## Data memo: densities of states near the Fermi level of crystals that contain titanium

Calculations with r2SCAN in VASP 6.6.1 gave the densities of states near the Fermi level shown below for 19 crystals that contain titanium. The geometries used here come from an earlier relaxation with PBE. No calculation is needed for the mean atomic mass, which follows from the formula.

<table>
<tr><th>crystal</th><th>structure</th><th>DOS within 0.2 eV of the Fermi level (states/eV per atom)</th><th>mean atomic mass (u)</th></tr>
<tr><td>TiRu2W</td><td>Pmma</td><td>0.56</td><td>108</td></tr>
<tr><td>TiTaCo2</td><td>P4/mmm</td><td>0.76</td><td>87</td></tr>
<tr><td>TiTaSiGe</td><td>Pmmn</td><td>0.42</td><td>82</td></tr>
<tr><td>Hf2TiCN2</td><td>Imm2</td><td>0.31</td><td>74</td></tr>
<tr><td>Hf3Ti2N5</td><td>R-3m</td><td>0.35</td><td>70</td></tr>
<tr><td>TiCoNiAg</td><td>P4mm</td><td>0.42</td><td>68</td></tr>
<tr><td>Ti2Ta2NbC5</td><td>R3m</td><td>0.29</td><td>61</td></tr>
<tr><td>HfTiMoN3</td><td>P3m1</td><td>0.51</td><td>61</td></tr>
<tr><td>TiMo3N2</td><td>Imm2</td><td>0.36</td><td>61</td></tr>
<tr><td>TiSiGe</td><td>Fdd2</td><td>0.34</td><td>50</td></tr>
<tr><td>TiTaO4</td><td>P-4m2</td><td>0.38</td><td>49</td></tr>
<tr><td>TiAlCoNi</td><td>P4mm</td><td>0.45</td><td>48</td></tr>
<tr><td>Zr2TiS6</td><td>P-3m1</td><td>0.26</td><td>47</td></tr>
<tr><td>Ti3Nb2N5</td><td>R-3m</td><td>0.39</td><td>40</td></tr>
<tr><td>Ti2N</td><td>I4_1/amd</td><td>0.43</td><td>37</td></tr>
<tr><td>ZrTi2V2N5</td><td>Cm</td><td>0.61</td><td>36</td></tr>
<tr><td>TiVSi4</td><td>F222</td><td>0.32</td><td>35</td></tr>
<tr><td>Ti2AlN</td><td>P6_3/mmc</td><td>0.46</td><td>34</td></tr>
<tr><td>Ca2TiNbO6</td><td>P4/mmm</td><td>0.20</td><td>32</td></tr>
</table>

The density of states near the Fermi level ranges from 0.20 states/eV per atom for Ca2TiNbO6 to 0.76 states/eV per atom for TiTaCo2. Sorting by density of states near the Fermi level gives no clear ordering of the mean atomic mass.